## Results for crystals of space group Imm2 (band gap, volume per atom and density of states near the Fermi level)

I calculated the band gap, volume per atom and density of states near the Fermi level of 9 crystals of space group Imm2 with optB88-vdW, using CP2K, and the values are collected in the table below.

| crystal | band gap (eV) | volume per atom (Å³) | DOS within 0.2 eV of the Fermi level (states/eV per atom) |
|---|---|---|---|
| Ti2NbCN2 | 0.00 | 10.28 | 0.388 |
| ScB3N4 | 0.00 | 10.72 | 0.164 |
| SiC | 0.00 | 10.93 | 0.197 |
| Hf2NbCN2 | 0.00 | 11.66 | 0.314 |
| Zr2NbCN2 | 0.00 | 12.08 | 0.342 |
| NiCuRu | 0.00 | 12.45 | 1.574 |
| Ti2WMoCN | 0.00 | 12.67 | 0.820 |
| Ti2Mo2CN | 0.00 | 12.77 | 0.898 |
| TiTaVGe3 | 0.00 | 17.39 | 0.860 |

Where the volume per atom is larger, the density of states near the Fermi level is mostly higher as well. I'd point out SiC and Ti2NbCN2 as a counterexample. SiC has a volume per atom of 10.93 Å³ and Ti2NbCN2 one of 10.28 Å³, while their densities of states near the Fermi level are 0.197 states/eV per atom and 0.388 states/eV per atom, so the density of states near the Fermi level of SiC is lower. TiTaVGe3 is another exception: its volume per atom is larger than that of NiCuRu (17.39 Å³ against 12.45 Å³), yet its density of states near the Fermi level is lower (0.860 states/eV per atom against 1.574 states/eV per atom).